We calculated the bulk modulus and shear modulus of 10 crystals of two elements with SevenNet-0, using SevenNet. The results are collected in the table. The mean atomic mass needed no calculation beyond the formula.

```
crystal     structure  bulk modulus (GPa)  shear modulus (GPa)  mean atomic mass (u)
SiSn             Imm2                54.5                   17                 73.40
Mg2Si    antifluorite                54.0                   22                 25.56
NiAg3      Cu3Au type                90.3                   23                 95.58
AlNi        CsCl type               172.1                   35                 42.84
Fe3Ni4           C2/m                79.4                   39                 57.47
InN       zinc blende               115.7                   49                 64.41
Mo5B6            Cmmm               261.1                   53                 49.51
Co3Au      Cu3Au type               206.1                   61                 93.44
SnO2         P4_2/mnm               167.8                   77                 50.24
IrO2             Pa-3               276.9                   97                 74.74
```

In most cases, the crystals with the higher bulk modulus also showed the higher shear modulus. Comparing AlNi with InN gave an exception. AlNi had a higher bulk modulus, 172.1 GPa against 115.7 GPa, and still a shear modulus that was lower, 35 GPa against 49 GPa. The highest bulk modulus in the table was found for IrO2, at 276.9 GPa. The lowest bulk modulus was that of Mg2Si, at 54.0 GPa.